Log entry: density, transverse speed of sound, longitudinal speed of sound and maximum zone-centre phonon frequency without LO shift of crystals of space group Cm

Table of density, transverse speed of sound, longitudinal speed of sound and maximum zone-centre phonon frequency without LO shift for 9 crystals of space group Cm. The calculations were done in UPET 0.3.1 with PET-MAD-S 1.6.

```
crystal,density (g/cm³),transverse speed of sound (km/s),longitudinal speed of sound (km/s),"max. phonon at Γ, no LO shift (cm⁻¹)"
Hf2Nb3CN4,10.258,3.7,6.422,646.23
TaNbW2As8,9.694,2.8,4.805,271.86
TiRuCN,7.247,3.8,7.081,768.96
Hf2Pt2SeS7,6.647,1.9,3.385,336.39
ZnGaAuSe3,6.552,1.7,3.484,257.41
Ge3Sn2,5.450,2.3,4.025,262.86
BaMgBr2F2,4.225,2.0,3.754,474.38
YSc4Al2InN8,4.098,3.5,7.216,674.52
AlGa3In2P6,4.089,3.2,5.559,435.32
```

There is a general tendency for a higher longitudinal speed of sound to come with a higher transverse speed of sound. ZnGaAuSe3 and Hf2Pt2SeS7 don't fit this. The longitudinal speed of sound of ZnGaAuSe3 is higher (3.484 km/s vs. 3.385 km/s), but its transverse speed of sound of 1.7 km/s is lower than the 1.9 km/s of Hf2Pt2SeS7. The transverse speed of sound of TiRuCN is highest in the table at 3.8 km/s, while that of ZnGaAuSe3 is lowest at 1.7 km/s.